Calculated formation energy and mean nearest-neighbour distance of crystals that contain silicon

I calculated formation energy and mean nearest-neighbour distance for 8 crystals that contain silicon with SevenNet-0, using SevenNet. The results are collected in the table below.

| crystal | structure | formation energy (eV/atom) | mean nearest-neighbour distance (Å) |
|---|---|---|---|
| Si5Ge6Sn | Pmm2 | 0.01 | 2.4394 |
| Th3Si2 | P4/mbm | -0.65 | 2.8622 |
| ZrTiSi2 | Pmn2_1 | -0.86 | 2.5387 |
| InAgSi2O6 | I-42m | -1.70 | 1.9278 |
| SiPbO3 | cubic perovskite | -1.80 | 2.0296 |
| SiGeO4 | Pmma | -2.18 | 1.6492 |
| Ti2SiSnO8 | Pmmm | -2.50 | 1.9189 |
| LaNbSiGeO8 | I-4m2 | -2.51 | 1.8026 |

On the whole, a larger mean nearest-neighbour distance goes with a higher formation energy in this table. This does not hold for Th3Si2 and Si5Ge6Sn. Although Th3Si2 has the larger mean nearest-neighbour distance (2.8622 Å against 2.4394 Å), its formation energy of -0.65 eV/atom is lower than that of Si5Ge6Sn, 0.01 eV/atom.